**Data set of transverse speed of sound, lattice parameter a and density of states near the Fermi level for crystals with the antifluorite structure**

The table below contains 12 crystals with the antifluorite structure. For each of them it gives the transverse speed of sound, lattice parameter a and density of states near the Fermi level, which were calculated with PBEsol using GPAW.

| crystal | transverse speed of sound (km/s) | a (Å) | DOS within 0.2 eV of the Fermi level (states/eV per atom) |
|---|---|---|---|
| In2Pt | 1.672 | 6.3598 | 0.4 |
| Mg2Pt | 1.987 | 6.2173 | 0.3 |
| Al2Au | 2.329 | 6.0123 | 0.3 |
| Rh2Sb | 2.332 | 5.9762 | 0.4 |
| Zn2Ge | 1.518 | 5.9422 | 0.2 |
| Ga2Pt | 1.490 | 5.9300 | 0.4 |
| Al2Pt | 2.261 | 5.9047 | 0.4 |
| Zn2Si | 2.138 | 5.8174 | 0.2 |
| Al2Cu | 3.770 | 5.7383 | 0.3 |
| Rh2As | 2.746 | 5.6877 | 0.4 |
| Al2Ni | 3.634 | 5.6381 | 0.4 |
| Rh2P | 3.115 | 5.5051 | 0.3 |

Crystals with a higher transverse speed of sound mostly have a smaller lattice parameter a, though not in every case. Not every pair follows the trend. Mg2Pt, whose transverse speed of sound is higher than that of Ga2Pt (1.987 km/s versus 1.490 km/s), has a lattice parameter a of 6.2173 Å, which is larger than the 5.9300 Å found for Ga2Pt. Al2Cu has the highest transverse speed of sound in this set, 3.770 km/s, while Ga2Pt has the lowest, 1.490 km/s.